Below are mean nearest-neighbour distance and work function for 10 films with (010) faces. Every value is a calculated result. The calculations used PBEsol and were run in GPAW.

| crystal | crystal structure | film | mean nearest-neighbour distance (Å) | work function (eV) |
|---|---|---|---|---|
| Ca3Au(010) | Pnma | 9.7 Å | 2.9893 | 2.7 |
| AlIn2Sn3(010) | – | 10 Å, Al at the surface | 2.9381 | 4.1 |
| TiSiGe(010) | Fdd2 | 4.3 Å | 2.4871 | 4.2 |
| AlCu(010) | P2_1/m | 6.8 Å | 2.4374 | 4.2 |
| Ge2Sb2Te5(010) | Cm | 9.0 Å | 2.8090 | 4.7 |
| Ti5Si2Ge8(010) | – | 11 Å, Si at the surface | 2.5867 | 4.7 |
| AgAu(010) | Pmmn | 10.1 Å | 2.8465 | 4.7 |
| NiPdSi2(010) | – | 11 Å, Si at the surface | 2.3324 | 4.8 |
| Fe3Co5Ru2(010) | – | 10 Å, Ru at the surface | 2.4010 | 5.2 |
| Pt3Ge(010) | C2/m | 11.7 Å | 2.4825 | 5.3 |

The mean nearest-neighbour distance and the work function mostly move in opposite directions. Where the mean nearest-neighbour distance is larger, the work function is usually smaller. Compare Ge2Sb2Te5(010) with AlCu(010). The mean nearest-neighbour distance is 2.8090 Å for Ge2Sb2Te5(010) and 2.4374 Å for AlCu(010), so it is larger for Ge2Sb2Te5(010). The work function is 4.7 eV for Ge2Sb2Te5(010) and 4.2 eV for AlCu(010), which is larger for Ge2Sb2Te5(010). The work function is largest for Pt3Ge(010) (5.3 eV) and smallest for Ca3Au(010) (2.7 eV).